For 12 crystals of space group Cmc2_1 we calculated the mean nearest-neighbour distance and density with MACE-MPA-0+D3(BJ), using MACE, and the results are collected in the following table. Unlike the other columns, the mean atomic mass is not calculated here but taken from the formula.

```
crystal   mean atomic mass (u)  mean nearest-neighbour distance (Å)  density (g/cm³)
ScHO2                    19.49                                 1.55             3.10
Al2O3                    20.39                                 1.73             2.52
GaInO3                   46.51                                 1.93             6.05
Li2SnO3                  30.10                                 1.94             4.19
MgZn2O3                  33.84                                 1.98             4.68
Zn2CdO3                  48.53                                 2.02             6.00
Y3GaO6                   43.24                                 2.04             5.35
Ag2GeS3                  64.09                                 2.31             4.84
Zn2CdS3                  56.56                                 2.37             4.42
Zn2CdSe3                 80.01                                 2.49             5.38
Cd3Se2S                  87.87                                 2.60             5.27
Zn2CdTe3                104.33                                 2.68             5.65
```

Of the crystals in the table, Zn2CdTe3 has the largest mean nearest-neighbour distance, at 2.68 Å, and ScHO2 has the smallest mean nearest-neighbour distance, at 1.55 Å. The mean atomic mass and the mean nearest-neighbour distance mostly rise together here. Not every pair fits. GaInO3 has a mean atomic mass of 46.51 u and MgZn2O3 one of 33.84 u, so the mean atomic mass of GaInO3 is higher, but the mean nearest-neighbour distance of GaInO3 is smaller: 1.93 Å, compared with 1.98 Å for MgZn2O3.